**Maximum shift of a host atom and defect formation energy of antimony vacancies**

The table below holds 11 antimony vacancies. Its columns give the maximum shift of a host atom and defect formation energy. The values come from calculations with PET-OMAD-S in UPET.

```
crystal	crystal structure	defect	max. shift of a host atom (Å)	defect formation energy (eV)
LiSbSe2	R-3m	Sb vacancy, cell of 27 atoms	0.222	1.70
Sb2TeSe2	–	Sb vacancy (next to 3 Se and 3 Te), sheet, cell of 34 atoms	0.303	1.49
Al3GaSbN3	–	Sb vacancy, sheet, cell of 31 atoms	0.345	0.38
AlInSbP	R3m	Sb vacancy, cell of 27 atoms	0.636	0.21
Ga2SbP	P-4m2	Sb vacancy, +1% biaxial strain in the (001) plane, cell of 31 atoms	0.678	2.04
AlGa2InSb4	Pmm2	Sb vacancy (next to 2 Ga and 2 In), −1.6% biaxial strain in the (001) plane, cell of 31 atoms	0.683	2.15
Al4GaSb5	Imm2	Sb vacancy (next to 3 Al and 1 Ga), cell of 49 atoms	0.734	3.14
CsSb2Se4	P-1	Sb vacancy (5-fold site), cell of 27 atoms	0.968	1.73
Ga4In3Sb6As	Cm	Sb vacancy (site 2 of 6), cell of 27 atoms	1.040	2.02
Sr3Zn4Sb4	Immm	Sb vacancy (6-fold site), cell of 32 atoms	1.657	-0.16
GaInBiSb	R3m	Sb vacancy, cell of 27 atoms	3.132	1.30
```

The largest maximum shift of a host atom in the table is that of the Sb vacancy in GaInBiSb. The smallest is that of the Sb vacancy in LiSbSe2. There is no clear tendency linking the defect formation energy to the maximum shift of a host atom here. We treat only neutral defects. The energies assume atoms come from or go to the pure elements.